## Table of volume per atom and net spin moment per atom for crystals that contain iron

Each row gives volume per atom and net spin moment per atom for one of 7 crystals that contain iron. The numbers were calculated with r2SCAN, using the unnamed code.

```
crystal,structure,volume per atom (Å³),net moment per atom (μB)
FeCo,CsCl type,11.43,2.4
FeMo,P4/nmm,13.83,1.2
FeMo,CsCl type,13.74,1.1
ZrFe2PbO6,R32,11.74,1.0
LaFeO3,R-3c,12.22,1.0
FePt3,P4/mmm,14.64,0.0
FePd3,P4/mmm,14.39,0.0
```

Crystals with a larger net spin moment per atom mostly have a smaller volume per atom. FeMo (P4/nmm) breaks the pattern when set beside ZrFe2PbO6. Its net spin moment per atom is larger (1.2 μB against 1.0 μB). Its volume per atom, however, is larger (13.83 Å³ against 11.74 Å³).